### Extinction coefficient at 589 nm and extinction coefficient at 193 nm in a set of crystals that contain indium

For 13 crystals that contain indium we calculated the extinction coefficient at 589 nm and extinction coefficient at 193 nm with r2SCAN, using VASP, and the results are collected in the following table. The mean atomic mass in the table is not a result of the calculations. It follows directly from the formula.

```
crystal             structure  mean atomic mass (u)  extinction coefficient at 589 nm  extinction coefficient at 193 nm
Li2GaInS4               I-42m                 40.83                             0.000                               1.2
Mg2InAgS4               I-42m                 49.94                             0.002                               1.4
LaInO3       cubic perovskite                 60.35                             0.000                               1.4
GaInAg2S4               I-42m                 66.07                             0.259                               1.5
Sc2In2Sb3F3                C2                 74.18                             2.057                               1.6
GaInCu2S4               I-42m                 54.98                             0.466                               1.7
In4Cu4Se7S               Imm2                 81.15                             0.870                               1.7
In4Cu4Se5S3              Imm2                 75.28                             0.809                               1.7
GaInAu2S4               I-42m                 88.34                             0.573                               1.8
ZnIn2SnSb4              I-42m                112.60                             1.609                               2.1
InTe                   I4/mcm                121.21                             0.810                               2.2
AlGa4In3Sb8                Pm                101.53                             0.835                               2.2
AlGa4In3P8                 Pm                 56.13                             0.058                               2.8
```

As a rule of thumb for this table, the mean atomic mass is higher in crystals whose extinction coefficient at 589 nm is higher. The tendency does not hold everywhere. Compare Sc2In2Sb3F3 and InTe: the extinction coefficient at 589 nm is 2.057 for Sc2In2Sb3F3 and 0.810 for InTe, while the mean atomic mass is 74.18 u for Sc2In2Sb3F3 and 121.21 u for InTe, so the mean atomic mass of Sc2In2Sb3F3 is lower. Taking only the 3 crystals that contain antimony, we get a mean extinction coefficient at 589 nm of 1.500. The other crystals give 0.385.